A table of defect formation energy and maximum gap near the Fermi level for nitrogen vacancies

This table collects calculated values for 7 nitrogen vacancies. The properties shown are defect formation energy and maximum gap near the Fermi level, and every value comes from PBE calculations in Quantum ESPRESSO 7.5.

```
crystal     crystal structure                                                                                       defect  defect formation energy (eV)  max. gap near the Fermi level (eV)
YSc6InN8                 Cmmm                                          N vacancy (next to 1 In and 5 Sc), cell of 31 atoms                           2.7                                 0.2
SiGe5N8                 F-43m                                          N vacancy (next to 3 Ge and 1 Si), cell of 27 atoms                           3.0                                 0.2
MgSnN2                   P3m1  N vacancy (next to 1 Mg and 3 Sn), −2% biaxial strain in the (0001) plane, cell of 35 atoms                           1.5                                 0.2
Sc6GaIn2N9              P-31m                                                    N vacancy (site 2 of 3), cell of 35 atoms                           3.7                                 0.5
AlGa2In3N6               P3m1                                                    N vacancy (site 2 of 6), cell of 35 atoms                           1.1                                 0.6
GaIn3N4                  P3m1                                                    N vacancy (site 3 of 4), cell of 31 atoms                           1.2                                 0.8
GaAlN2                  P-4m2                                                                  N vacancy, cell of 31 atoms                           4.5                                 2.3
```

In this table, the maximum gap near the Fermi level and the defect formation energy do not seem to be related in any clear way. The 4 crystals that contain gallium have a mean maximum gap near the Fermi level of 1.1 eV, while the rest have a mean of 0.2 eV. The defects here are neutral, and their energies are given for atoms exchanged with the pure elements.